In this section we compare 13 films with (100) faces that contain nitrogen. With PBE in Quantum ESPRESSO, we calculate their mean nearest-neighbour distance and surface energy, which the table lists.

| crystal | crystal structure | film | mean nearest-neighbour distance (Å) | surface energy (J/m²) |
|---|---|---|---|---|
| Ti5C2N3(100) | C2/m | 17.5 Å | 2.0666 | 3.8 |
| Sc4AlN5(100) | C2/m | 13.6 Å | 2.0954 | 3.3 |
| Ti3CN2(100) | P2_1/m | 10.5 Å | 2.0179 | 2.9 |
| Zr2Ti2NbN5(100) | C2/m | 13.6 Å | 2.1015 | 2.5 |
| WMo3N2(100) | Imm2 | 8.4 Å | 2.0792 | 2.0 |
| GaAlN2(100) | Pmn2_1 | 7.9 Å | 1.8681 | 1.9 |
| Zr3Ti2N5(100) | C2/m | 7.1 Å | 2.0845 | 1.7 |
| Zr2HfN3(100) | C2/m | 6.9 Å | 2.2127 | 1.4 |
| ScIn2N3(100) | Cmc2_1 | 16.0 Å | 2.1111 | 1.3 |
| Al2PN(100) | P-4m2 | 5.3 Å | 2.0339 | 1.2 |
| Ga3In2As3N2(100) | Imm2 | 5.8 Å | 2.2792 | 0.6 |
| CaN2(100) | I4/mmm | 3.6 Å | 1.6246 | 0.5 |
| B3AsN2(100) | C2/m | 10.8 Å | 1.5954 | 0.2 |

In this table, the mean nearest-neighbour distance and the surface energy show no clear relation. The surface energy ranges from 0.2 J/m² for B3AsN2(100) up to 3.8 J/m² for Ti5C2N3(100).